Here are 13 crystals that contain gallium with their minimum direct gaps. These values come from HSE06 calculations run in the unnamed plane-wave code. Before these calculations, the structures had been relaxed with a different method, PBEsol. Unlike the other columns, the mean atomic mass is simply worked out from the formula. Keep in mind that calculations like these do not tell you whether all of these crystals can be made. Some of them exist only on paper.

| crystal | structure | mean atomic mass (u) | minimum direct gap (eV) |
|---|---|---|---|
| Ga2HgSe2 | C2/m | 100 | 1.9 |
| Ga2InAs3 | Imm2 | 80 | 0.9 |
| Al2Ga3As5 | R3m | 64 | 1.8 |
| AlGa4As3P2 | I-4m2 | 59 | 2.1 |
| HfGaN2F | P-6m2 | 59 | 2.9 |
| GaIn3N4 | R3m | 59 | 0.8 |
| Al4GaAs5 | R3m | 55 | 2.2 |
| AlGa2In2N5 | I-4m2 | 47 | 2.0 |
| GaCuO2 | Pna2_1 | 41 | 1.3 |
| Al2Ga5InN8 | P-42m | 39 | 3.1 |
| Sc5GaN6 | P-6m2 | 32 | 2.6 |
| ScAlGa2O6 | Cm | 31 | 5.2 |
| LiMg6GaO8 | P4/mmm | 22 | 4.9 |

Looking down the columns, crystals with a larger minimum direct gap usually show a lower mean atomic mass. Ga2HgSe2 and GaIn3N4 go against the trend. The minimum direct gap is larger for Ga2HgSe2 (1.9 eV versus 0.8 eV), but the mean atomic mass of Ga2HgSe2 (100 u) is higher than that of GaIn3N4 (59 u).

We see the same kind of exception with AlGa4As3P2 and GaCuO2. Although the minimum direct gap of AlGa4As3P2 is larger (2.1 eV against 1.3 eV), its mean atomic mass is higher: 59 u for AlGa4As3P2 versus 41 u for GaCuO2. Of all the entries, GaIn3N4 has the smallest minimum direct gap (0.8 eV), while ScAlGa2O6 has the largest (5.2 eV).